The table lists 17 crystals of four elements with their band gap and volume per atom. I calculated all values with r2SCAN in VASP.

| crystal | structure | band gap (eV) | volume per atom (Å³) |
|---|---|---|---|
| HfCdCu2O4 | I4mm | 0.0 | 12.3 |
| CdCu2SnSe4 | I-4 | 0.0 | 24.6 |
| HfSi3PbO9 | P-6c2 | 4.1 | 13.7 |
| KMgScH6 | P-6m2 | 1.5 | 10.2 |
| PtWMoSi3 | Amm2 | 0.0 | 14.2 |
| ZrTa2W2C5 | Imm2 | 0.0 | 11.1 |
| Pt6SiGeSn | P-6 | 0.0 | 15.9 |
| Ni5Pt3Si2Ge2 | P3m1 | 0.0 | 13.2 |
| Zn6TeSeS4 | P3m1 | 0.7 | 21.5 |
| GaIn3Sb3P | Amm2 | 0.0 | 31.1 |
| SrAu2SiS4 | I222 | 1.3 | 23.8 |
| ZrTiCo2Sb2 | P-4m2 | 1.1 | 17.7 |
| TiAl2CoNi2 | Amm2 | 0.0 | 12.3 |
| WMoSi2Ge2 | Amm2 | 0.0 | 14.2 |
| HfTa2W2C5 | Imm2 | 0.0 | 11.0 |
| SnGeSiC | P3m1 | 0.0 | 18.5 |
| Cs2RbBiCl6 | Fm-3m | 4.4 | 38.5 |

I find no clear link between the band gap and the volume per atom for these crystals. For the 4 entries that contain tungsten, the mean volume per atom comes to 12.6 Å³. For the others it is 19.5 Å³.